Work function and mean nearest-neighbour distance across films with (100) faces

Here we give the work function and mean nearest-neighbour distance for 12 films with (100) faces. These are calculated values, obtained with PBEsol in Quantum ESPRESSO 7.5.

| crystal | crystal structure | film | work function (eV) | mean nearest-neighbour distance (Å) |
|---|---|---|---|---|
| ZrSi(100) | Pnma | 6.9 Å | 2.78 | 2.55 |
| CaLi2(100) | I4/mmm | 17.1 Å | 2.92 | 3.15 |
| MgPb(100) | Pmma | 10.7 Å | 3.79 | 3.14 |
| BaNiAgP2(100) | I-4m2 | 8.2 Å | 3.89 | 2.45 |
| Nb3B2(100) | P4/mbm | 12.3 Å | 3.97 | 2.17 |
| Nb2CN(100) | Imm2 | 6.0 Å | 4.05 | 2.07 |
| NbVN2(100) | Imm2 | 7.1 Å | 4.12 | 2.03 |
| HfTi2(100) | C2/m | 4.8 Å | 4.21 | 2.66 |
| AlNiCu(100) | I4mm | 5.8 Å | 4.40 | 2.41 |
| Al2Cu(100) | I4/mcm | 12.0 Å | 4.42 | 2.49 |
| AlFeF5(100) | Immm | 5.4 Å | 4.43 | 1.81 |
| VO2(100) | rutile | 6.8 Å | 5.69 | 1.82 |

On the whole, the larger the mean nearest-neighbour distance, the smaller the work function. The trend has exceptions. Al2Cu(100) has a larger mean nearest-neighbour distance than Nb2CN(100) (2.49 Å against 2.07 Å), yet its work function, 4.42 eV, is larger than that of Nb2CN(100), 4.05 eV.